For 6 crystals of three elements we calculated the reflectance at 589 nm and band gap with r2SCAN+rVV10 in VASP 6.6.1, and the table collects the results. These calculations use structures that were relaxed with a different method, HSE06.

| crystal | reflectance at 589 nm (%) | band gap (eV) |
|---|---|---|
| Ca4H3F5 (P-43m) | 5.77 | 5.3 |
| CaHF (half-Heusler) | 6.44 | 5.1 |
| Ca4H7F (P-43m) | 10.22 | 1.5 |
| Mg2AsP7 (P1) | 32.26 | 0.6 |
| MgAs2P2 (P2_1/c) | 34.13 | 0.4 |
| MgAs3P (Pc) | 36.07 | 0.3 |

Here the reflectance at 589 nm and the band gap put the crystals in opposite orders, from first to last.